Crystals that contain magnesium compared by band gaps

The table below lists the band gaps of 8 crystals that contain magnesium, as calculated with WC in Quantum ESPRESSO 7.5. The calculations start from structures that had already been relaxed at the PBE level. The mean atomic mass is included for reference. It is derived from the composition, not calculated.

```
crystal            band gap (eV)  mean atomic mass (u)
MgTe (wurtzite)            2.241                    76
MgPbF4 (Pmn2_1)            4.435                    51
MgIrPb2O6 (Fm-3m)          0.000                    73
SrMg2N2 (P-3m1)            1.656                    33
MgZn3Cd2O6 (P31m)          0.551                    45
LiMgP (P-62m)              0.261                    21
MgHgO2 (P3m1)              0.000                    64
LiMg2Ag (Heusler)          0.000                    41
```

Of the crystals listed, 3 contain oxygen. Their band gap averages 0.184 eV, while the remaining crystals average 1.719 eV. The values of the band gap and of the mean atomic mass appear largely unrelated in the present selection.

Band gaps calculated with WC are usually smaller than measured ones.